Table of outward shift of the neighbours and maximum shift of a host atom for point defects in crystals that contain germanium

The table below collects the outward shift of the neighbours and maximum shift of a host atom for 10 point defects in crystals that contain germanium. Every value comes from a PET-OMat-S calculation carried out in UPET 0.3.1.

```json
[
  {"crystal": "SiGe", "crystal structure": "Cm", "defect": "Si vacancy (site 1 of 6), cell of 35 atoms", "mean outward shift of neighbours (Å)": -0.23, "max. shift of a host atom (Å)": 0.5},
  {"crystal": "Si5Ge3", "crystal structure": "Pmm2", "defect": "Si vacancy (next to 2 Ge and 2 Si), +1.5% biaxial strain in the (001) plane, cell of 31 atoms", "mean outward shift of neighbours (Å)": -0.18, "max. shift of a host atom (Å)": 0.3},
  {"crystal": "WMoSi3Ge", "crystal structure": "Amm2", "defect": "Ge vacancy, cell of 35 atoms", "mean outward shift of neighbours (Å)": -0.04, "max. shift of a host atom (Å)": 0.1},
  {"crystal": "Ge2Sb2Te5", "crystal structure": "Cm", "defect": "Sb-on-Te antisite (site 2 of 5), cell of 36 atoms", "mean outward shift of neighbours (Å)": -0.04, "max. shift of a host atom (Å)": 0.3},
  {"crystal": "Hf2SiGeO8", "crystal structure": "I-4", "defect": "Ge-on-Hf antisite (site 2 of 2), cell of 24 atoms", "mean outward shift of neighbours (Å)": -0.03, "max. shift of a host atom (Å)": 0.2},
  {"crystal": "Ti4Co7Ge6", "crystal structure": "Im-3m", "defect": "Co-on-Ge antisite, cell of 34 atoms", "mean outward shift of neighbours (Å)": 0.00, "max. shift of a host atom (Å)": 0.3},
  {"crystal": "ZnCu6Ge", "crystal structure": "P-6m2", "defect": "Zn-on-Cu antisite (site 2 of 2), cell of 24 atoms", "mean outward shift of neighbours (Å)": 0.02, "max. shift of a host atom (Å)": 0.1},
  {"crystal": "BaLi2GeS4", "crystal structure": "I-42m", "defect": "Ba vacancy, cell of 31 atoms", "mean outward shift of neighbours (Å)": 0.04, "max. shift of a host atom (Å)": 0.1},
  {"crystal": "Zn2GeSnN4", "crystal structure": "Pc", "defect": "N vacancy (site 4 of 4), cell of 31 atoms", "mean outward shift of neighbours (Å)": 0.04, "max. shift of a host atom (Å)": 0.2},
  {"crystal": "Si7Ge5", "crystal structure": "Cm", "defect": "Si vacancy (site 7 of 7), cell of 23 atoms", "mean outward shift of neighbours (Å)": 0.20, "max. shift of a host atom (Å)": 0.8}
]
```

There is no evident connection between the maximum shift of a host atom and the outward shift of the neighbours of the crystals listed here. The outward shift of the neighbours ranges from −0.23 Å for the Si vacancy in SiGe up to 0.20 Å for the Si vacancy in Si7Ge5.